## Table of crystals of space group Pm with formation energy and effective hole mass

For 12 crystals of space group Pm I calculated the formation energy and effective hole mass with LDA, using Quantum ESPRESSO 7.5, and collected the results in the table below. Whether every one of these crystals can be made is a separate question that these calculations do not answer. Some exist only on paper.

| crystal | formation energy (eV/atom) | hole mass (mₑ) |
|---|---|---|
| Pb2SeSO6 | −1.4496 | 2.0 |
| HfSi4GeN8 | −1.2420 | 1.3 |
| Hf3GeSn4N8 | −0.7972 | 0.6 |
| TaVO5 | −2.8055 | 1.8 |
| Ga2AsP | −0.3570 | 0.1 |
| GaIn5P6 | −0.2329 | 0.1 |
| Si5GeN8 | −1.2914 | 1.1 |
| ZrHf3Pb4S12 | −1.2807 | 0.6 |
| GaIn7As2P6 | −0.2214 | 0.1 |
| HfGe3Sn4N8 | −0.3941 | 0.5 |
| ZrMoO5 | −2.8059 | 1.8 |
| Zr3HfPb4S12 | −1.2711 | 0.6 |

As a rough rule, crystals with a larger effective hole mass here tend to have a lower formation energy, though not in every case. Compare HfSi4GeN8 with ZrHf3Pb4S12. Although HfSi4GeN8 has the larger effective hole mass, 1.3 mₑ against 0.6 mₑ, its formation energy of −1.2420 eV/atom is higher than that of ZrHf3Pb4S12, −1.2807 eV/atom. The formation energy ranges from −2.8059 eV/atom for ZrMoO5 up to −0.2214 eV/atom for GaIn7As2P6.